The table below lists the maximum zone-centre phonon frequency without LO shift, minimum optical phonon frequency and minimum direct gap of 18 crystals of two elements. All values were calculated with WC using GPAW 26.7.0.

| crystal | max. phonon at Γ, no LO shift (cm⁻¹) | min. optical phonon at Γ (cm⁻¹) | minimum direct gap (eV) |
|---|---|---|---|
| K2Te (antifluorite) | 110.0 | 104 | 2.27 |
| Li2O (antifluorite) | 530.2 | 445 | 5.00 |
| CaCl2 (Pnnm) | 246.2 | 39 | 5.37 |
| ZnTe (wurtzite) | 184.7 | 39 | 1.27 |
| ZnTe (P6_422) | 202.2 | 44 | 0.46 |
| AlP (wurtzite) | 433.2 | 99 | 2.33 |
| SrCl2 (Pnnm) | 228.1 | 14 | 5.34 |
| SiGe (wurtzite) | 406.6 | 66 | 0.38 |
| RbCl (P6_3/mmc) | 125.5 | 42 | 4.76 |
| Si3C5 (P-43m) | 892.0 | 376 | 1.31 |
| InP (wurtzite) | 329.0 | 50 | 0.62 |
| Si3Ge (P2_1/m) | 495.2 | 59 | 0.18 |
| PtS (P4_2/mmc) | 472.0 | 105 | 0.40 |
| Si5Ge3 (Amm2) | 483.9 | 74 | 0.51 |
| SiC (wurtzite) | 824.1 | 254 | 3.87 |
| AlSb (wurtzite) | 320.5 | 44 | 0.98 |
| Ag3P (ReO3 type) | 370.0 | -69 | 1.13 |
| BP (wurtzite) | 806.3 | 211 | 2.72 |

The minimum optical phonon frequency tends to be higher where the maximum zone-centre phonon frequency without LO shift is higher. The tendency does not hold for Ag3P and K2Te. Here Ag3P has the higher maximum zone-centre phonon frequency without LO shift (370.0 cm⁻¹, against 110.0 cm⁻¹ for K2Te), but its minimum optical phonon frequency, -69 cm⁻¹, is lower than the 104 cm⁻¹ found for K2Te. The values of the maximum zone-centre phonon frequency without LO shift extend from 110.0 cm⁻¹, obtained for K2Te, up to 892.0 cm⁻¹, obtained for Si3C5.

A negative entry in the table of phonon frequencies is to be read as an imaginary frequency. Where one occurs, the structure is not stable in this form.